# Effective electron masses for crystals that contain tin

This page collects calculated effective electron masses for 10 crystals that contain tin. The calculations used PBEsol as implemented in GPAW. Structure relaxation was done earlier, with r2SCAN. Mean atomic masses come directly from the formulas, not from the calculations.

| crystal | mean atomic mass (u) | electron mass (mₑ) |
|---|---|---|
| Si3SnO8 (Fmm2) | 28 | 1.3 |
| Si2SnO6 (C222) | 30 | 1.4 |
| TiSnS4 (P222_1) | 49 | 0.8 |
| WSnO5 (I4mm) | 55 | 1.4 |
| SnS2 (I-42d) | 61 | 0.4 |
| BaSrHfSnO6 (P4/n) | 62 | 0.4 |
| BaSrHfSnO6 (P4_2/m) | 62 | 0.4 |
| Ba4SnPbO8 (Cmmm) | 72 | 0.4 |
| ZrSnPb2O6 (Pmm2) | 72 | 0.3 |
| Hf2Sn2TeSe4S3 (P1) | 95 | 0.6 |

Crystals that contain barium (3 of them) average 0.4 mₑ in effective electron mass, compared with 0.9 mₑ for the remaining entries. The mean atomic mass and the effective electron mass tend to move in opposite directions: where the mean atomic mass is higher, the effective electron mass is usually smaller. Hf2Sn2TeSe4S3 goes against this tendency. Its mean atomic mass is higher than that of SnS2 (95 u against 61 u), yet its effective electron mass is larger (0.6 mₑ against 0.4 mₑ).